This section reports calculated values of the minimum optical phonon frequency, longitudinal speed of sound and density for 12 crystals that contain titanium. All calculations were carried out in UPET at the PET-OMat-S level.

| crystal | structure | min. optical phonon at Γ (cm⁻¹) | longitudinal speed of sound (km/s) | density (g/cm³) |
|---|---|---|---|---|
| TiTa5C6 | P-3m1 | 70.24 | 6.520 | 12.81 |
| HfTi3AlN3 | P-6m2 | 49.45 | 7.276 | 6.72 |
| TiTaRu2 | P4/mmm | 126.21 | 5.254 | 11.72 |
| Ti5Al10Co | P4mm | 90.41 | 7.358 | 3.81 |
| Ti3Co4Pt | R-3m | 101.15 | 5.287 | 9.22 |
| Hf2Ti2VN5 | I4mm | 81.03 | 6.954 | 9.11 |
| TiAgPt2 | P4/mmm | 84.42 | 4.103 | 14.23 |
| Ti2NbMoSi8 | Pmm2 | 55.88 | 6.928 | 4.87 |
| Ti3Co4Cu | R-3m | 120.33 | 5.574 | 7.37 |
| TiMnZnPb | Pmm2 | 62.31 | 3.425 | 8.71 |
| Ti4AlCoN2 | P-6m2 | 79.85 | 7.413 | 5.08 |
| HfTiNbVN4 | P2/m | −165.56 | 7.175 | 8.47 |

Among the entries, Ti4AlCoN2 has the highest longitudinal speed of sound, at 7.413 km/s, and TiMnZnPb has the lowest longitudinal speed of sound, at 3.425 km/s. Crystals with a higher longitudinal speed of sound tend to have a lower density, although the relation is not strict. Against this tendency, TiTa5C6 has a higher longitudinal speed of sound than TiMnZnPb (6.520 km/s and 3.425 km/s) but a higher density (12.81 g/cm³ and 8.71 g/cm³). With a longitudinal speed of sound of 6.954 km/s, Hf2Ti2VN5 is nearly matched by Ti2NbMoSi8 (6.928 km/s) in this respect, yet the density differs markedly, being 9.11 g/cm³ for Hf2Ti2VN5 and 4.87 g/cm³ for Ti2NbMoSi8. Taken as a group, the 3 crystals that contain aluminium have a mean longitudinal speed of sound of 7.349 km/s, against 5.691 km/s for the rest of the table. Negative entries in the phonon frequency table represent imaginary frequencies. Their presence shows that the structure, as given, is not stable. Whether all of these crystals can actually be made is not addressed by calculations of this kind. Several exist only on paper.